# A comparison of minimum direct gap and ionisation energy in films with (11-20) faces

The table below lists the minimum direct gap and ionisation energy of 10 films with (11-20) faces. All values were calculated with PBEsol in CP2K 2026.2. A separate method, r2SCAN, was used to relax the crystal structures before these calculations were made.

| crystal | crystal structure | film | minimum direct gap (eV) | ionisation energy (eV) |
|---|---|---|---|---|
| BaMgC2O6(11-20) | R-3m | 7.5 Å | 3.8 | 6.488 |
| MgZn4S5(11-20) | R3m | 3.9 Å | 3.1 | 6.333 |
| MgHfIn2O6(11-20) | P-3m1 | 5.2 Å | 1.7 | 5.613 |
| Si3Sn(11-20) | P3m1 | 4.0 Å, H-capped | 3.1 | 5.505 |
| AlGaIn3P5(11-20) | R3m | 8.1 Å | 1.6 | 5.407 |
| AlAs(11-20) | wurtzite | 6.0 Å | 1.4 | 5.370 |
| Al3Ga2Sb4P(11-20) | R3m | 8.5 Å | 1.1 | 4.902 |
| AlGa4Sb2As3(11-20) | R3m | 6.2 Å | 0.3 | 4.832 |
| CaZn2P2(11-20) | P-3m1 | 4.0 Å | 1.7 | 4.670 |
| Li5NCl2(11-20) | R-3m | 3.6 Å | 1.3 | 3.294 |

Among these crystals, the ionisation energy is highest for BaMgC2O6(11-20) (6.488 eV) and lowest for Li5NCl2(11-20) (3.294 eV). When the crystals are compared, those with a higher ionisation energy usually also show a larger minimum direct gap, though there may be exceptions.

AlAs(11-20) and CaZn2P2(11-20) go against this tendency. AlAs(11-20) has the higher ionisation energy of the two (5.370 eV against 4.670 eV), but its minimum direct gap (1.4 eV) is smaller than that of CaZn2P2(11-20) (1.7 eV). AlGa4Sb2As3(11-20) and Li5NCl2(11-20) also go against the tendency. Although AlGa4Sb2As3(11-20) has a higher ionisation energy than Li5NCl2(11-20), at 4.832 eV versus 3.294 eV, the minimum direct gap of AlGa4Sb2As3(11-20) is smaller, with 0.3 eV against 1.3 eV for Li5NCl2(11-20). The minimum direct gap of Si3Sn(11-20) is 3.1 eV and that of AlGaIn3P5(11-20) is 1.6 eV, a clear difference, even though their ionisation energy is nearly the same (5.505 eV and 5.407 eV). Taking only the 3 crystals that contain magnesium, the mean ionisation energy comes out as 6.145 eV, compared with 4.854 eV for the remaining ones.